Calculated change in volume per atom, distance to the site's neighbours and substitution energy for point defects in crystals that contain antimony

Here we have 13 point defects in crystals that contain antimony, and for each one the change in volume per atom, distance to the site's neighbours and substitution energy were calculated with PET-OMat-S, using UPET 0.3.1.

\begin{tabular}{lrrrrr}
\hline
crystal & crystal structure & defect & change in volume (\%) & mean distance to neighbours (Å) & substitution energy (eV) \\
\hline
Sr4Sn2BiSbP4 & I4mm & Ca-doped, cell of 24 atoms & -1.2 & 3.11 & 0.146 \\
MnNiSb & half-Heusler & Pt-doped, cell of 24 atoms & 2.3 & 2.66 & -0.376 \\
Cu3SbS4 & I-42m & W-doped, cell of 32 atoms & -1.3 & 2.26 & -0.646 \\
Rb2Ca2SbAs & P4mm & Ba-doped, +1.5\% biaxial strain in the (001) plane, cell of 24 atoms & -0.8 & 4.08 & 0.032 \\
LiZn3SbO6 & R-3c & Pt-doped, cell of 44 atoms & 2.6 & 2.39 & 5.869 \\
GeSnSb2Te5 & Cm & As-doped, cell of 36 atoms & -0.9 & 2.91 & 0.872 \\
MgSnSb2 & R3m & B-doped, cell of 28 atoms & -4.8 & 2.36 & 2.019 \\
AlGaBiSb & P3m1 & Zn-doped, +0.75\% biaxial strain in the (0001) plane, cell of 36 atoms & -0.2 & 2.71 & 0.142 \\
GaSb & I-4m2 & Se-doped, +3\% biaxial strain in the (001) plane, cell of 32 atoms & -0.2 & 2.68 & -0.349 \\
AlBSb2 & P3m1 & Sn-doped, cell of 36 atoms & -0.5 & 2.47 & 0.034 \\
Al2SbAs & C222 & Sn-doped, cell of 24 atoms & 2.0 & 2.77 & 0.928 \\
LuNiSb & half-Heusler & Sc-doped, cell of 24 atoms & -0.8 & 2.67 & 0.030 \\
Al3Ga2Sb5 & C2 & Si-doped, cell of 30 atoms & -0.2 & 2.65 & 1.025 \\
\hline
\end{tabular}

If you run down the column, Pt-doped LiZn3SbO6 has the highest substitution energy at 5.869 eV, and W-doped Cu3SbS4 has the lowest at -0.646 eV. Sorting by change in volume per atom leaves the substitution energies scattered, so for this set there is no clear link between them. All the defects are neutral, with energies taken for atoms exchanged with the pure elements.